**A table of energy above the bulk, effective electron mass and ionisation energy for sheets that contain bismuth**

The energy above the bulk, effective electron mass and ionisation energy of 9 sheets that contain bismuth fill the table below. None of these numbers is measured. GPAW 26.7.0 computes them all with r2SCAN+D3(BJ).

```
crystal      energy above the bulk (J/m²)  electron mass (mₑ)  ionisation energy (eV)
BiBr3                                0.16                0.54                     7.4
BiI3                                 0.17                0.44                     6.8
Bi2Se3                               0.31                0.13                     6.2
BiSbTe2Se                            0.31                0.11                     5.3
Bi3SbTe6                             0.31                0.11                     5.4
Bi2Te3                               0.31                0.11                     5.6
BiSbTe3                              0.31                0.11                     5.3
BiSb3Te2Se4                          0.32                0.12                     5.8
BiSbTeSe2                            0.33                0.12                     5.8
```

Where the effective electron mass is larger, the ionisation energy tends to be higher too. The mean ionisation energy reaches 5.5 eV in the 6 crystals that contain tellurium and 6.8 eV in the remaining crystals.